We ran HSE06 in the unnamed code on 7 crystals of space group P6/mmm. What came out is the net spin moments per atom you see in the table. One thing to know: the crystal structures came from an earlier relaxation with PBEsol. The mean atomic mass is here for reference. It's fixed by the formula, not computed.

```
crystal   mean atomic mass (u)  net moment per atom (μB)
FeSn                      87.3                     1.281
Mn3ZnGe2                  62.6                     1.452
Mn3Ge2Sn                  71.5                     1.397
Mn3CdGe2                  70.4                     1.618
MnSn                      86.8                     1.537
MnB2                      25.5                     0.000
RuSn                     109.9                     0.370
```

The mean atomic mass doesn't tell you much about the net spin moment per atom here. They aren't related in any clear way. Which crystal has the largest net spin moment per atom? That's Mn3CdGe2, at 1.618 μB. The smallest belongs to MnB2, at 0.000 μB.